We calculated the Fermi velocity, density of states near the Fermi level, mean nearest-neighbour distance and density for 7 crystals of two elements and collected the results in the table below. The method was r2SCAN+rVV10, and the program was VASP.

```json
[
  {"crystal": "Y2B", "structure": "R-3m", "mean Fermi velocity (×10⁵ m/s)": 1.59, "DOS within 0.2 eV of the Fermi level (states/eV per atom)": 1.756, "mean nearest-neighbour distance (Å)": 2.5970, "density (g/cm³)": 4.072},
  {"crystal": "Cr2Al", "structure": "I4/mmm", "mean Fermi velocity (×10⁵ m/s)": 3.06, "DOS within 0.2 eV of the Fermi level (states/eV per atom)": 0.771, "mean nearest-neighbour distance (Å)": 2.4323, "density (g/cm³)": 5.935},
  {"crystal": "ScCu2", "structure": "I4/mmm", "mean Fermi velocity (×10⁵ m/s)": 5.36, "DOS within 0.2 eV of the Fermi level (states/eV per atom)": 0.352, "mean nearest-neighbour distance (Å)": 2.6511, "density (g/cm³)": 6.460},
  {"crystal": "YNi3", "structure": "Cu3Au type", "mean Fermi velocity (×10⁵ m/s)": 2.77, "DOS within 0.2 eV of the Fermi level (states/eV per atom)": 0.713, "mean nearest-neighbour distance (Å)": 2.6958, "density (g/cm³)": 7.941},
  {"crystal": "NbMo3", "structure": "Fm-3m", "mean Fermi velocity (×10⁵ m/s)": 7.13, "DOS within 0.2 eV of the Fermi level (states/eV per atom)": 0.503, "mean nearest-neighbour distance (Å)": 2.7542, "density (g/cm³)": 9.828},
  {"crystal": "CuRu3", "structure": "Pmm2", "mean Fermi velocity (×10⁵ m/s)": 2.96, "DOS within 0.2 eV of the Fermi level (states/eV per atom)": 1.153, "mean nearest-neighbour distance (Å)": 2.5780, "density (g/cm³)": 11.645},
  {"crystal": "AgRe2", "structure": "Fmmm", "mean Fermi velocity (×10⁵ m/s)": 6.93, "DOS within 0.2 eV of the Fermi level (states/eV per atom)": 0.587, "mean nearest-neighbour distance (Å)": 2.6176, "density (g/cm³)": 16.979}
]
```

Looking down the Fermi velocity column, we found the largest value for NbMo3 (7.13 ×10⁵ m/s) and the smallest for Y2B (1.59 ×10⁵ m/s). As a rule, a higher Fermi velocity went along with a lower density of states near the Fermi level in this table. The rule was a tendency, and it had exceptions. The trend breaks for Cr2Al and YNi3. Although the Fermi velocity of Cr2Al is higher (3.06 ×10⁵ m/s, compared with 2.77 ×10⁵ m/s for YNi3), the density of states near the Fermi level of Cr2Al is higher (0.771 states/eV per atom, compared with 0.713 states/eV per atom).